### Crystals of space group P4/nbm, calculated effective electron mass, band gap, mean nearest-neighbour distance and density

Below are effective electron mass, band gap, mean nearest-neighbour distance and density of 7 crystals of space group P4/nbm, all computed with PBEsol in VASP 6.6.1.

| crystal | electron mass (mₑ) | band gap (eV) | mean nearest-neighbour distance (Å) | density (g/cm³) |
|---|---|---|---|---|
| ZrHfS4 | 0.524 | 0.71 | 2.493 | 5.543 |
| YNbO4 | 3.485 | 3.61 | 1.960 | 5.711 |
| LaAl2BiO6 | 0.581 | 2.91 | 2.013 | 7.704 |
| YTaO4 | 2.801 | 4.12 | 1.971 | 7.756 |
| ZrHfO4 | 0.805 | 3.80 | 2.077 | 8.520 |
| HfSnO4 | 0.395 | 2.93 | 2.034 | 9.066 |
| SrHf2PbO6 | 0.889 | 3.25 | 2.176 | 9.168 |

Crystals with a larger effective electron mass mostly have a larger band gap as well. Against this tendency, the effective electron mass of ZrHfS4 exceeds that of HfSnO4 (0.524 mₑ against 0.395 mₑ), while its band gap is smaller: 0.71 eV against 2.93 eV. Of all entries, YTaO4 has the largest band gap (4.12 eV) and ZrHfS4 the smallest (0.71 eV).